Using FLEUR MaX-R8.1 at the LDA level, we obtain the maximum atomic spin moments for 15 crystals that contain nickel. The table below summarizes them. The crystal structures used here come from an earlier relaxation with PBEsol. Unlike the other columns, the mean atomic mass requires no calculation, since the formula determines it.

```
crystal              mean atomic mass (u)  max. spin moment of an atom (μB)
YNi5 (P6/mmm)                          64                              0.00
NiPt (WC type)                        127                              0.77
Fe2CoNi (Pmmm)                         57                              2.12
CoNi2PtMo4 (P4/mmm)                    94                              0.00
MnNiAgGe (F-43m)                       74                              3.47
Co2NiPt3 (C2/m)                       127                              1.84
Fe2Ni (CdI2 type)                      57                              2.16
MnFeNi2 (Imm2)                         57                              1.73
MnFeNi5Pd (P4/mmm)                     64                              3.27
V6NiSi (Pm-3)                          49                              0.00
NiCu (Fdd2)                            61                              0.11
NiPd (WC type)                         83                              0.79
CoNiPd2 (P3m1)                         83                              1.88
CoNi2Pd (P2/m)                         71                              1.74
CoNiPt (P3m1)                         104                              1.77
```

In this table the mean atomic mass and the maximum atomic spin moment show no clear relation. For the 3 crystals that contain manganese, the maximum atomic spin moment averages 2.82 μB. The remaining crystals average 1.10 μB.